**Computed mean nearest-neighbour distance, ionisation energy, surface energy and minimum direct gap across films with (100) faces**

For this screening we calculated the mean nearest-neighbour distance, ionisation energy, surface energy and minimum direct gap of 12 films with (100) faces using PBEsol as implemented in VASP 6.6.1, and the results are collected in the table.

| crystal | crystal structure | film | mean nearest-neighbour distance (Å) | ionisation energy (eV) | surface energy (J/m²) | minimum direct gap (eV) |
|---|---|---|---|---|---|---|
| BaSrBi(100) | Imm2 | 5.1 Å | 3.3916 | 2.2 | 0.349 | 0.3 |
| NaZnSb(100) | P4/nmm | 4.4 Å | 2.7567 | 3.3 | 0.408 | 0.5 |
| In3Sb2As(100) | I-4m2 | 9.0 Å | 2.7252 | 4.6 | 0.453 | 0.6 |
| NaAgO2(100) | C2/m | 8.4 Å | 2.0905 | 5.5 | 0.254 | 1.0 |
| Pb2SeS(100) | P4/nmm | 8.6 Å | 2.7858 | 4.6 | 0.333 | 1.1 |
| YSc2InN4(100) | I4/mmm | 4.6 Å | 2.1805 | 3.5 | 0.979 | 1.2 |
| ZnO(100) | P4_2/mnm | 5.5 Å | 1.8667 | 5.5 | 0.623 | 1.4 |
| AlCuO2(100) | Pna2_1 | 7.8 Å | 1.7653 | 5.3 | 0.999 | 1.6 |
| ScInN2(100) | C2/m | 13.7 Å | 2.2330 | 4.2 | 1.034 | 2.0 |
| TiSiO4(100) | Cmmm | 6.2 Å | 1.7540 | 7.8 | 0.585 | 3.5 |
| TaAlO4(100) | C2/m | 11.6 Å | 1.8653 | 7.7 | 1.541 | 3.9 |
| CsSrBr3(100) | Pnma | 8.4 Å | 3.0388 | 6.6 | 0.214 | 4.2 |

Sorting the table by minimum direct gap shows that the ionisation energy mostly increases along with it, in the sense that a larger minimum direct gap tends to go with a higher ionisation energy. Compare ScInN2(100) with NaAgO2(100): the minimum direct gap is larger for ScInN2(100) (2.0 eV against 1.0 eV), while the ionisation energy is lower (4.2 eV against 5.5 eV). YSc2InN4(100) and In3Sb2As(100) break the pattern as well: YSc2InN4(100) has the larger minimum direct gap (1.2 eV against 0.6 eV), yet its ionisation energy is lower than that of In3Sb2As(100) (3.5 eV against 4.6 eV). Among these crystals, CsSrBr3(100) has the largest minimum direct gap, at 4.2 eV, while BaSrBi(100) has the smallest minimum direct gap, at 0.3 eV.